We consider 9 point defects in crystals that contain selenium. Their gap between filled and empty levels, outward shift of the neighbours and defect formation energy were calculated with CP2K 2026.2 at the PBE+D3 level and are listed below.

| crystal | crystal structure | defect | gap between filled and empty levels (eV) | mean outward shift of neighbours (Å) | defect formation energy (eV) |
|---|---|---|---|---|---|
| Sn4Se3S5 | Pm | Se-on-Sn antisite (site 3 of 4), cell of 24 atoms | 0.7 | −0.029 | 1.63 |
| SnSeS | P6_3mc | S-on-Se antisite, +1.6% biaxial strain in the (0001) plane, cell of 24 atoms | 0.5 | −0.020 | −0.17 |
| Al2SeS | P-6m2 | S vacancy, +1.5% biaxial strain in the (0001) plane, cell of 31 atoms | 0.7 | −0.141 | 4.06 |
| GeSeS | P3m1 | S-on-Se antisite (site 1 of 2), cell of 24 atoms | 0.0 | −0.029 | −0.29 |
| Zn3CdSe2S2 | P3m1 | Se vacancy (next to 3 Cd and 1 Zn), cell of 31 atoms | 1.5 | −0.317 | 1.68 |
| Sb2TeSe2 | R3m | Sb-on-Se antisite (6-fold site), +3% biaxial strain in the (0001) plane, cell of 35 atoms | 0.0 | 0.022 | 1.27 |
| Bi4Se3 | R-3m | Se-on-Bi antisite (next to 3 Bi and 3 Se), cell of 28 atoms | 0.0 | 0.007 | −0.97 |
| Al4Se3S | P3m1 | Se vacancy (site 3 of 3), cell of 31 atoms | 0.7 | −0.226 | 3.37 |
| Cd2TeSe | P-4m2 | Se vacancy, cell of 31 atoms | 1.1 | −0.097 | 2.67 |

The outward shift of the neighbours ranges from −0.317 Å for the Se vacancy in Zn3CdSe2S2 to 0.022 Å for the Sb-on-Se antisite in Sb2TeSe2. As the gap between filled and empty levels increases, the outward shift of the neighbours mostly decreases.

Not every pair follows this pattern. For the Se vacancy in Cd2TeSe the gap between filled and empty levels is 1.1 eV and for the Se vacancy in Al4Se3S it is 0.7 eV, so the Se vacancy in Cd2TeSe has the larger gap between filled and empty levels, yet the outward shift of the neighbours of the Se vacancy in Cd2TeSe, −0.097 Å, is larger than the −0.226 Å of the Se vacancy in Al4Se3S. Of the crystals in the table, 6 contain sulfur. Their mean outward shift of the neighbours is −0.127 Å, and that of the others −0.023 Å.

The energies listed are for neutral defects, where atoms are exchanged with the pure elements.